This table collects calculated ionisation energy, minimum direct gap, mean nearest-neighbour distance and electron affinity for 9 films that contain bromine, obtained with PBEsol as implemented in VASP 6.6.1.

<table>
<tr><th>crystal</th><th>crystal structure</th><th>film</th><th>ionisation energy (eV)</th><th>minimum direct gap (eV)</th><th>mean nearest-neighbour distance (Å)</th><th>electron affinity (eV)</th></tr>
<tr><td>KBrF6(11-20)</td><td>R-3</td><td>7.6 Å</td><td>8.61</td><td>3.90</td><td>1.9847</td><td>4.7</td></tr>
<tr><td>KBrO4(001)</td><td>I4_1/a</td><td>13.0 Å</td><td>7.63</td><td>3.21</td><td>1.8351</td><td>4.4</td></tr>
<tr><td>Ca3Br2F4(111)</td><td>–</td><td>9 Å, Br at the surface</td><td>7.47</td><td>4.33</td><td>2.4526</td><td>3.1</td></tr>
<tr><td>CaBrCl(110)</td><td>P2/m</td><td>7.1 Å</td><td>7.04</td><td>4.58</td><td>2.6854</td><td>2.5</td></tr>
<tr><td>Ba3BrCl5(10-10)</td><td>–</td><td>14 Å, Br at the surface</td><td>6.91</td><td>4.44</td><td>3.0676</td><td>2.5</td></tr>
<tr><td>RbBr(001)</td><td>rock salt</td><td>13.6 Å</td><td>5.86</td><td>4.25</td><td>3.3994</td><td>1.6</td></tr>
<tr><td>In2PBr(100)</td><td>Pmn2_1</td><td>4.1 Å</td><td>5.23</td><td>0.81</td><td>2.6335</td><td>4.4</td></tr>
<tr><td>LiCuBr2(100)</td><td>Pmn2_1</td><td>8.0 Å</td><td>5.18</td><td>2.09</td><td>2.3888</td><td>3.1</td></tr>
<tr><td>Sn2SbBr(11-20)</td><td>P-6m2</td><td>4.3 Å</td><td>4.51</td><td>0.29</td><td>2.9061</td><td>4.2</td></tr>
</table>

The mean nearest-neighbour distance ranges from 1.8351 Å for KBrO4(001) to 3.3994 Å for RbBr(001). Across the table, electron affinity and mean nearest-neighbour distance tend to move in opposite directions: where the electron affinity is larger, the mean nearest-neighbour distance is mostly smaller. One case against the tendency: In2PBr(100), with a larger electron affinity than LiCuBr2(100) (4.4 eV against 3.1 eV), has a mean nearest-neighbour distance of 2.6335 Å, which is larger than the 2.3888 Å of LiCuBr2(100).